### Results for gallium-doped crystals: maximum atomic spin moment, maximum gap near the Fermi level and change in volume per atom

For 8 gallium-doped crystals, the maximum atomic spin moment, maximum gap near the Fermi level and change in volume per atom were calculated with PBE using VASP 6.6.1. The results are collected in the following table.

```
crystal,crystal structure,defect,max. spin moment of an atom (μB),max. gap near the Fermi level (eV),change in volume (%)
SiO2,I-42d,"Ga-doped, +1% biaxial strain in the (001) plane, cell of 24 atoms",0.133,5.225,3.2
Si3GeO8,P1,"Ga-doped, cell of 24 atoms",0.199,4.382,2.3
MgSiO3,R32,"Ga-doped, cell of 40 atoms",0.116,4.506,2.2
Mg2SiGeN4,Pc,"Ga-doped, cell of 32 atoms",0.133,3.007,2.1
SiGeO4,Pnc2,"Ga-doped, cell of 24 atoms",0.126,2.957,1.3
Li2VAlO4,P2/m,"Ga-doped, cell of 32 atoms",1.798,1.915,1.3
Ba2SnO4,I4/mmm,"Ga-doped, cell of 35 atoms",0.127,2.485,-1.1
HfSnS4,I-4,"Ga-doped, cell of 30 atoms",0.093,1.534,-2.2
```

In general, the change in volume per atom is larger where the maximum gap near the Fermi level is larger, with some exceptions. Not every pair follows the trend, however. Ga-doped MgSiO3 has a larger maximum gap near the Fermi level than Ga-doped Si3GeO8, with 4.506 eV compared with 4.382 eV, but its change in volume per atom of 2.2 % is smaller than the 2.3 % of Ga-doped Si3GeO8. The change in volume per atom ranges from -2.2 % for Ga-doped HfSnS4 to 3.2 % for Ga-doped SiO2.